**Maximum gap near the Fermi level and change in volume per atom of point defects in crystals that contain cadmium: calculated values**

Calculations were carried out with Quantum ESPRESSO 7.5 at the PBEsol level for 6 point defects in crystals that contain cadmium. The maximum gap near the Fermi level and change in volume per atom obtained are listed below.

```
crystal,crystal structure,defect,max. gap near the Fermi level (eV),change in volume (%)
ZnCdSeS,R3m,25% Br,0.85,4.8
MgZn2CdO4,Pm,25% In,0.52,4.8
CsCdF3,cubic perovskite,8.33% O,2.62,0.2
MgCd4Te5,I-4m2,20% Sb,0.50,-1.0
Cd5Te4Se,R3m,"Li-doped, cell of 30 atoms",0.47,-1.3
In2CdO4,spinel,"Al-doped, cell of 28 atoms",0.93,-2.3
```

No systematic dependence of the maximum gap near the Fermi level on the change in volume per atom can be discerned from these data. The largest maximum gap near the Fermi level in the table is found for CsCdF3 with 8.33% O (2.62 eV), and the smallest for Li-doped Cd5Te4Se (0.47 eV).